Listed below are 10 films that contain nitrogen with their surface energy, mean nearest-neighbour distance and work function, calculated in Quantum ESPRESSO at the PBEsol level.

| crystal | crystal structure | film | surface energy (J/m²) | mean nearest-neighbour distance (Å) | work function (eV) |
|---|---|---|---|---|---|
| Sc3InN4(11-20) | R-3m | 4.8 Å | 2.8 | 2.168 | 3.7 |
| ZrHfN2(001) | I4_1/amd | 4.5 Å | 1.7 | 2.196 | 2.9 |
| ZrTi2N3(10-10) | P-3m1 | 8.0 Å | 2.9 | 2.017 | 4.0 |
| TaN(11-20) | WC type | 5.8 Å | 3.4 | 2.101 | 4.4 |
| Nb4N3(100) | I4/mmm | 6.5 Å | 1.9 | 2.097 | 3.4 |
| NbN(11-20) | WC type | 7.4 Å | 3.2 | 2.130 | 4.1 |
| CrN(11-20) | P6_3/mmc | 4.0 Å | 2.9 | 1.885 | 4.4 |
| ZrRuN2(11-20) | R-3m | 9.9 Å | 3.1 | 2.111 | 4.1 |
| Ca2N(11-20) | R-3m | 10.7 Å | 0.9 | 2.271 | 2.4 |
| WMo3N4(11-20) | P-6m2 | 5.7 Å | 2.7 | 2.065 | 4.3 |

As a tendency, the crystals with the higher surface energies also have the larger work functions. Compared with WMo3N4(11-20), ZrTi2N3(10-10) has a higher surface energy (2.9 J/m² against 2.7 J/m²) but a work function that is smaller (4.0 eV against 4.3 eV). This pair runs against the tendency.